Crystals of two elements and their calculated density and volume per atom

For this part of the work we calculated the density and volume per atom of 15 crystals of two elements, using SCAN as implemented in VASP, and the results are collected in the table below.

| crystal | density (g/cm³) | volume per atom (Å³) |
|---|---|---|
| BaTe (rock salt) | 4.96 | 44.31 |
| Au2Pb (cubic Laves) | 15.73 | 21.15 |
| SnO (Pmn2_1) | 5.61 | 19.93 |
| InPd (rock salt) | 9.26 | 19.84 |
| ZnS (wurtzite) | 4.17 | 19.39 |
| ZrS (rock salt) | 5.77 | 17.75 |
| TiPd (P4/mmm) | 8.46 | 15.14 |
| BeS (zinc blende) | 2.37 | 14.37 |
| BAs (zinc blende) | 5.22 | 13.64 |
| AlRu (P4/mmm) | 8.15 | 13.05 |
| ZrC (NiAs type) | 6.60 | 12.99 |
| Al2O3 (P-3m1) | 2.94 | 11.51 |
| CoP (P4/mmm) | 6.91 | 10.81 |
| FeO (rock salt) | 6.20 | 9.62 |
| CoO (WC type) | 6.74 | 9.23 |

Within this set, the volume per atom does not follow the density in any recognisable way. The relation used here is that density equals the mean atomic mass divided by the volume per atom, where a mass in u and a volume in Å³ give a density in g/cm³ once multiplied by 1.6605. The density ranges from 2.37 g/cm³ for BeS up to 15.73 g/cm³ for Au2Pb. For the rest of the table the mean density is 7.23 g/cm³, whereas for the 3 crystals that contain sulfur it is 4.10 g/cm³.